Here are 9 crystals that contain calcium. We calculated their effective electron masses with WC, using GPAW. The geometries here were relaxed with PBEsol first. These calculations used them as they were. The mean atomic mass is just the formula, worked out. No calculation needed.

| crystal | structure | electron mass (mₑ) | mean atomic mass (u) |
|---|---|---|---|
| CaZrAl2O6 | R32 | 1.81 | 28.1 |
| Ba2CaWO6 | I4/m | 0.83 | 59.5 |
| CaSnPbCl6 | P312 | 0.79 | 64.3 |
| SrCaO2 | P-6m2 | 0.76 | 39.9 |
| Ca2TiSnO6 | P4mm | 0.68 | 34.3 |
| CaBe2N2 | P-3m1 | 0.64 | 17.2 |
| CaHf2PbO6 | P4/mmm | 0.63 | 70.0 |
| CaC2 | I4/mmm | 0.43 | 21.4 |
| Ca2HfPbO6 | I4/m | 0.42 | 56.2 |

Which crystal has the largest effective electron mass? That's CaZrAl2O6, at 1.81 mₑ. The smallest belongs to Ca2HfPbO6, at 0.42 mₑ. Compare the mean atomic mass with the effective electron mass. There's no clear pattern in this table.

Keep this in mind: some of these crystals exist only on paper. Calculations of this kind do not show which ones can be made.